For 7 crystals of two elements, the Drude plasma energy and product of resistivity and mean free path were calculated with LDA using Elk, and the results are collected below. The structures had been relaxed with PBEsol before these calculations. The mean atomic mass is not a calculated result but follows from the chemical formula.

| crystal | structure | Drude plasma energy (eV) | resistivity × mean free path (×10⁻¹⁶ Ω m²) | mean atomic mass (u) |
|---|---|---|---|---|
| ZnCu | CsCl type | 9.78 | 7.064 | 64.46 |
| HfN | rock salt | 9.31 | 6.506 | 96.25 |
| PtRh | P4/mmm | 9.06 | 3.289 | 149.00 |
| AgPt | P4/mmm | 6.91 | 8.210 | 151.48 |
| TiRu | CsCl type | 5.04 | 14.134 | 74.47 |
| HfRu | CsCl type | 4.50 | 20.382 | 139.78 |
| AlCo | CsCl type | 4.08 | 16.658 | 42.96 |

Values of product of resistivity and mean free path range from 3.289 ×10⁻¹⁶ Ω m² for PtRh to 20.382 ×10⁻¹⁶ Ω m² for HfRu. A larger product of resistivity and mean free path mostly goes with a lower Drude plasma energy, though not in every case. The trend does not hold for ZnCu and PtRh, among others: ZnCu has the larger product of resistivity and mean free path of the two (7.064 ×10⁻¹⁶ Ω m² against 3.289 ×10⁻¹⁶ Ω m²) but a higher Drude plasma energy (9.78 eV against 9.06 eV).